Formation energy and elastic constant C44 across crystals that contain titanium

This table covers 15 crystals that contain titanium. Their formation energy and elastic constant C44 were calculated in MACE 0.3.16 at the MACE-MPA-0 level.

| crystal | structure | formation energy (eV/atom) | C44 (GPa) |
|---|---|---|---|
| TiVGe | P-62m | −0.3791 | 94.81 |
| Ti3CoRuMo | P4mm | −0.4260 | 45.53 |
| TiAlRu | I4mm | −0.6383 | 81.44 |
| TiNbRu2 | Heusler | −0.4722 | 54.50 |
| Ti3Ta2CuPt4 | P4mm | −0.6342 | 100.18 |
| MgTiCo6C2 | P4/mmm | −0.1757 | 63.18 |
| Zr2TiSe6 | P-3m1 | −1.0022 | 18.44 |
| Sr3Ti2NbO9 | P4/mmm | −3.1850 | 85.39 |
| TiCoSi2Ge2 | R3m | −0.2783 | 86.72 |
| Sc2TiAlO6 | R32 | −3.1592 | 54.73 |
| ZrHf2Ti2N5 | R-3m | −1.7602 | 146.42 |
| Ti2ZnPd | P4/mmm | −0.3401 | 60.11 |
| HfTiMo2CN3 | P3m1 | −0.6927 | 64.70 |
| TiAl3Co3W | R-3m | −0.1805 | 55.42 |
| NaLaTi2O6 | Fm-3m | −3.1558 | 96.03 |

Comparing elastic constant C44 with formation energy across the table reveals no clear pattern. Sr3Ti2NbO9 and TiCoSi2Ge2 have nearly the same elastic constant C44 (85.39 GPa and 86.72 GPa) but clearly different formation energies (−3.1850 eV/atom and −0.2783 eV/atom).